The product of resistivity and mean free path and density of states near the Fermi level given here for 14 crystals that contain copper were obtained by calculation, with PBEsol as the method and the unnamed code as the code.

```
crystal    structure  resistivity × mean free path (×10⁻¹⁶ Ω m²)  DOS within 0.2 eV of the Fermi level (states/eV per atom)
HfCu2Si2      I4/mmm                                       21.21                                                      0.261
Cu2AgPt       I4/mmm                                       10.64                                                      0.277
Cu3Au         I4/mmm                                        8.02                                                      0.287
InCuAu2       P4/mmm                                        8.67                                                      0.291
CuAgSi      P6_3/mmc                                       10.24                                                      0.312
CuAu3           Pmm2                                        8.58                                                      0.320
Cu3Pt          Fm-3m                                        9.29                                                      0.320
Al2CuIr      Heusler                                        8.46                                                      0.362
Al2CuAg       P4/mmm                                        7.46                                                      0.372
CuMo3     Cu3Au type                                        7.23                                                      0.575
Cu2AgIr       P4/mmm                                        7.64                                                      0.589
NbAlCuRh        P4mm                                        9.78                                                      0.623
CuAgRhIr        P3m1                                        7.66                                                      0.913
CuPd2         I4/mmm                                        7.27                                                      1.223
```

The highest density of states near the Fermi level in this set belongs to CuPd2 (1.223 states/eV per atom), and the lowest density of states near the Fermi level belongs to HfCu2Si2 (0.261 states/eV per atom). Across the table, crystals with a larger product of resistivity and mean free path mostly have a lower density of states near the Fermi level, although the link is not strict. Not every pair fits the tendency. The product of resistivity and mean free path of NbAlCuRh (9.78 ×10⁻¹⁶ Ω m²) is larger than that of Cu3Au (8.02 ×10⁻¹⁶ Ω m²), but the density of states near the Fermi level of NbAlCuRh, 0.623 states/eV per atom, is higher than the 0.287 states/eV per atom found for Cu3Au. The crystals CuMo3 and CuPd2 have nearly the same product of resistivity and mean free path (7.23 ×10⁻¹⁶ Ω m² and 7.27 ×10⁻¹⁶ Ω m²) but clearly different values of density of states near the Fermi level, 0.575 states/eV per atom and 1.223 states/eV per atom respectively.